The table below lists the band gap on the k-point mesh and net spin moment per atom I have calculated so far for 12 crystals that contain boron, using PBE+U in VASP. Zero stands for any gap under 0.1 eV.

```
crystal             gap on the k-point mesh (eV)  net moment per atom (μB)
Ca2Eu2Ni3B5 (C2/m)                           0.0                      1.13
Li6FeB4O10 (P-1)                             3.9                      0.19
EuCrBC (Pmmn)                                0.0                      1.76
Rb3GdB2O6 (Pnnm)                             3.0                      0.58
Gd2FeB4 (Ibam)                               0.0                      2.28
FeB4O7 (Cmcm)                                4.2                      0.00
CaCrB3O7 (Cmme)                              2.9                      0.25
Eu2CoB10 (Pbam)                              0.0                      1.03
Al3FeB6O15 (R3)                              2.8                      0.20
CrCdBO4 (Ccc2)                               1.2                      0.43
BaCo2B2O6 (I4/mcm)                           2.1                      0.00
Na2MnB2O6 (R-3)                              1.6                      0.27
```

On the whole, a smaller net spin moment per atom is mostly found in the crystals whose band gap on the k-point mesh is larger. The trend does not hold for Rb3GdB2O6 and BaCo2B2O6. Although the band gap on the k-point mesh of Rb3GdB2O6 is larger (3.0 eV compared with 2.1 eV), its net spin moment per atom of 0.58 μB is larger than the 0.00 μB of BaCo2B2O6.